**Computed net spin moments per atom of selected crystals that contain oxygen**

Values of net spin moments per atom were computed with SCAN in VASP for 11 crystals that contain oxygen. They are listed below. Structural relaxation had been carried out beforehand with PBE. The mean atomic mass given in the table is obtained from the formula, not from the calculations.

| crystal | structure | mean atomic mass (u) | net moment per atom (μB) |
|---|---|---|---|
| Sr2RuPbO6 | I4/m | 57.95 | 0.00 |
| BaSrCu4B4O12 | I422 | 32.47 | 0.18 |
| Sr2MnO4 | I4/mmm | 42.02 | 0.43 |
| VIrO3 | R3c | 58.23 | 0.00 |
| ZrHfMo2O8 | C222 | 49.13 | 0.33 |
| Li2V3MnO8 | P6_3mc | 24.97 | 0.57 |
| TiVO4 | Pmn2_1 | 27.13 | 0.17 |
| CsLuMn2O6 | P-6m2 | 51.38 | 0.60 |
| BiFeO3 | R3c | 62.56 | 1.00 |
| VWO4 | Pmn2_1 | 49.80 | 0.35 |
| Fe2OF3 | Cmcm | 30.78 | 1.50 |

No clear relation between the net spin moment per atom and the mean atomic mass can be seen in this table.